### Crystals that contain aluminium: calculated longitudinal speeds of sound

The table lists the longitudinal speeds of sound of 18 crystals that contain aluminium, calculated with PET-MAD-S 1.6 in UPET. Unlike the other quantities, the mean atomic mass is obtained from the formula rather than from the calculations.

```json
[
  {"crystal": "AlGaIn2Bi2As2 (Pmm2)", "longitudinal speed of sound (km/s)": 3.58, "mean atomic mass (u)": 111.8},
  {"crystal": "AlIn2Sb2As (I-4m2)", "longitudinal speed of sound (km/s)": 3.93, "mean atomic mass (u)": 95.8},
  {"crystal": "LiAl2AgSe4 (I-4)", "longitudinal speed of sound (km/s)": 4.13, "mean atomic mass (u)": 60.6},
  {"crystal": "AlGaBiP (Pmm2)", "longitudinal speed of sound (km/s)": 4.27, "mean atomic mass (u)": 84.2},
  {"crystal": "Al7Ga2InSb6As4 (Pm)", "longitudinal speed of sound (km/s)": 4.64, "mean atomic mass (u)": 73.7},
  {"crystal": "Al2In3As2P3 (Cm)", "longitudinal speed of sound (km/s)": 5.06, "mean atomic mass (u)": 64.1},
  {"crystal": "NbAl2Ir (P4/mmm)", "longitudinal speed of sound (km/s)": 5.24, "mean atomic mass (u)": 84.8},
  {"crystal": "Al3SbAsP (Imm2)", "longitudinal speed of sound (km/s)": 5.66, "mean atomic mass (u)": 51.4},
  {"crystal": "ScAlIn2N4 (Cm)", "longitudinal speed of sound (km/s)": 6.67, "mean atomic mass (u)": 44.7},
  {"crystal": "GaAlP2 (Pmn2_1)", "longitudinal speed of sound (km/s)": 6.72, "mean atomic mass (u)": 39.7},
  {"crystal": "AlGa2P2N (Cm)", "longitudinal speed of sound (km/s)": 6.84, "mean atomic mass (u)": 40.4},
  {"crystal": "TiNbAlC (R3m)", "longitudinal speed of sound (km/s)": 7.41, "mean atomic mass (u)": 44.9},
  {"crystal": "YScAlInN4 (Pm)", "longitudinal speed of sound (km/s)": 7.62, "mean atomic mass (u)": 41.5},
  {"crystal": "Al2CS (R3m)", "longitudinal speed of sound (km/s)": 8.43, "mean atomic mass (u)": 24.5},
  {"crystal": "Sc2AlInN4 (Pmmm)", "longitudinal speed of sound (km/s)": 8.58, "mean atomic mass (u)": 36.0},
  {"crystal": "Al2B2PN3 (Cm)", "longitudinal speed of sound (km/s)": 9.31, "mean atomic mass (u)": 18.6},
  {"crystal": "Sc4AlN5 (C2/m)", "longitudinal speed of sound (km/s)": 9.94, "mean atomic mass (u)": 27.7},
  {"crystal": "AlN (NiAs type)", "longitudinal speed of sound (km/s)": 11.10, "mean atomic mass (u)": 20.5}
]
```

With 11.10 km/s, AlN shows the highest longitudinal speed of sound of the crystals listed, whereas AlGaIn2Bi2As2 shows the lowest longitudinal speed of sound, 3.58 km/s. The data show a tendency for the mean atomic mass to be lower in crystals whose longitudinal speed of sound is higher. NbAl2Ir and LiAl2AgSe4 depart from this tendency. NbAl2Ir has the higher longitudinal speed of sound (5.24 km/s against 4.13 km/s), yet its mean atomic mass (84.8 u) is higher than that of LiAl2AgSe4 (60.6 u). The mean longitudinal speed of sound is 8.58 km/s among the 7 crystals that contain nitrogen and 5.37 km/s among the remainder. Calculations of this kind do not establish whether all of these crystals can be made, and some of them exist only on paper.